# Values of density of states near the Fermi level and maximum atomic spin moment for a set of point defects in crystals that contain iridium

We look at 8 point defects in crystals that contain iridium in this table. The columns hold the density of states near the Fermi level and maximum atomic spin moment. Every value was calculated with VASP 6.6.1 using PBE.

| crystal | crystal structure | defect | DOS within 0.4 eV of the Fermi level (states/eV per atom) | max. spin moment of an atom (μB) |
|---|---|---|---|---|
| Al2CuIr | Cmme | Fe-doped, cell of 32 atoms | 0.201 | 2.8 |
| Na2IrO3 | C2/m | 16.7% Bi | 0.427 | 0.6 |
| NiPd2IrGe2 | P2_1/m | Ni-on-Ge antisite (next to 3 Ir, 1 Ni and 5 Pd), cell of 24 atoms | 0.610 | 0.4 |
| Ti2CoIr | P4/mmm | Co vacancy, cell of 31 atoms | 0.868 | 1.2 |
| FeNi4Ir2Ge | Pmmm | 6.25% Cu, −0.5% biaxial strain in the (100) plane | 0.912 | 2.9 |
| Ir | fcc | Fe-doped, cell of 27 atoms | 0.961 | 2.4 |
| MnIr | P4/mmm | Ti-doped, cell of 32 atoms | 1.036 | 2.7 |
| Co3Ir | P6_3/mmc | Zn-doped, cell of 24 atoms | 1.284 | 1.6 |

In this set, Zn-doped Co3Ir has the highest density of states near the Fermi level: 1.284 states/eV per atom. Fe-doped Al2CuIr lies at the other end, with 0.201 states/eV per atom. In this table, knowing the density of states near the Fermi level of a crystal tells you little about its maximum atomic spin moment. The two are not clearly linked.